# Calculated minimum direct gaps of crystals of space group R3m

The minimum direct gaps of the 8 crystals of space group R3m in the following table are calculated values, obtained with PBE as implemented in GPAW. The crystal structures used here had been relaxed beforehand with rev-vdW-DF2. The mean atomic mass is fixed by the formula of each crystal and is therefore not a calculated quantity.

| crystal | mean atomic mass (u) | minimum direct gap (eV) |
|---|---|---|
| WTe2 | 146.35 | 1.11 |
| Bi2TeO2 | 115.51 | 0.48 |
| SnPbSeC | 104.22 | 0.57 |
| CuBiNCl | 80.50 | 0.63 |
| Ga2PI | 74.33 | 0.99 |
| WO2 | 71.95 | 1.51 |
| As2TeO2 | 61.89 | 0.62 |
| SrSnS3 | 60.50 | 0.59 |

Within this set, knowing the minimum direct gap of a crystal says little about its mean atomic mass. Among the entries, WO2 has the largest minimum direct gap at 1.51 eV, while Bi2TeO2 has the smallest, at 0.48 eV.